Calculated shear modulus, mean nearest-neighbour distance and bulk modulus of crystals of two elements

Each row of the table is one of 10 crystals of two elements. The shear modulus, mean nearest-neighbour distance and bulk modulus are given for each. The calculations used r2SCAN+D3(BJ)-ATM and were run in the unnamed code.

| crystal | structure | shear modulus (GPa) | mean nearest-neighbour distance (Å) | bulk modulus (GPa) |
|---|---|---|---|---|
| MgTe | rock salt | 36 | 2.958 | 52 |
| InSe | R3m | 14 | 2.645 | 26 |
| InSe | P6_3/mmc | 14 | 2.645 | 26 |
| InAs | zinc blende | 29 | 2.635 | 60 |
| GaS | NiAs type | 49 | 2.616 | 75 |
| RuSe2 | CdI2 type | 19 | 2.480 | 62 |
| ZnCl2 | R-3m | 13 | 2.456 | 26 |
| AlAs | wurtzite | 44 | 2.448 | 78 |
| TaC | zinc blende | 91 | 2.080 | 240 |
| V2O5 | P-1 | 22 | 1.663 | 63 |

The bulk modulus and the mean nearest-neighbour distance tend to move in opposite directions in this table. A crystal with a higher bulk modulus will most often have a smaller mean nearest-neighbour distance. A few may break the pattern. Here is a case that breaks the rule. InAs has a bulk modulus of 60 GPa, ZnCl2 one of 26 GPa. So the bulk modulus is higher for InAs. Its mean nearest-neighbour distance is 2.635 Å, though, and that is larger than 2.456 Å for ZnCl2. Start with the extremes. MgTe has the largest mean nearest-neighbour distance in the table, at 2.958 Å. V2O5 has the smallest, at 1.663 Å.